The data set covers 11 crystals of two elements. For each of them it gives the density of states near the Fermi level and net spin moment per atom, calculated with r2SCAN using GPAW. Before these calculations, the crystal structures had been relaxed with PBEsol.

\begin{tabular}{lrrr}
\hline
crystal & structure & DOS within 0.2 eV of the Fermi level (states/eV per atom) & net moment per atom (μB) \\
\hline
FeGe2 & I4/mcm & 0.362 & 0.49 \\
VPd3 & Cu3Au type & 0.810 & 0.34 \\
MnAs & NiAs type & 0.468 & 1.53 \\
MnSi & P2\_13 & 0.453 & 0.95 \\
TaCo2 & cubic Laves & 0.866 & 0.99 \\
Fe3Si & Cu3Au type & 0.596 & 1.78 \\
MnCo7 & P4/mmm & 0.686 & 1.92 \\
ZnCo & WC type & 0.651 & 0.86 \\
AlCo & P3m1 & 0.727 & 0.77 \\
YFe5 & P6/mmm & 0.677 & 1.89 \\
AlNi3 & Cu3Au type & 0.543 & 0.22 \\
\hline
\end{tabular}

Between density of states near the Fermi level and net spin moment per atom there is no evident trend across the listed crystals. Of all entries, TaCo2 has the highest density of states near the Fermi level (0.866 states/eV per atom) and FeGe2 the lowest (0.362 states/eV per atom). Of the entries, 4 contain cobalt. Their mean density of states near the Fermi level is 0.733 states/eV per atom, while the remaining crystals average 0.558 states/eV per atom.